Exercise: comparing volume per atom and density across crystals of the Cu3Au type

Let us work through a set of 10 crystals of the Cu3Au type. Their volume per atom and density were calculated with GPAW at the PBEsol+D3(BJ) level and are listed below. The mean atomic mass needs no calculation of the electronic structure. The formula is enough to give it.

```
crystal  mean atomic mass (u)  volume per atom (Å³)  density (g/cm³)
In3Sb                  116.55                  24.9             7.77
InAg3                  109.61                  16.9            10.76
Pt3Sn                  175.99                  15.6            18.76
CuAu3                  163.61                  15.4            17.66
TiPt3                  158.28                  14.4            18.29
Rh3Ir                  125.24                  13.4            15.54
CoPd3                   94.55                  13.3            11.79
Ni3Pt                   92.79                  11.5            13.43
Co3W                    90.16                  10.9            13.69
Ni3Ge                   62.18                  10.8             9.60
```

Comparing the columns, crystals with a higher mean atomic mass mostly have a larger volume per atom as well. A departure from this is found for CuAu3 and In3Sb. Although the mean atomic mass of CuAu3 is higher (163.61 u versus 116.55 u), its volume per atom is smaller (15.4 Å³ versus 24.9 Å³). Likewise, compare TiPt3 with InAg3. Although TiPt3 has the higher mean atomic mass of the two (158.28 u against 109.61 u), its volume per atom is smaller (14.4 Å³ against 16.9 Å³). The volume per atom ranges from 10.8 Å³ for Ni3Ge up to 24.9 Å³ for In3Sb.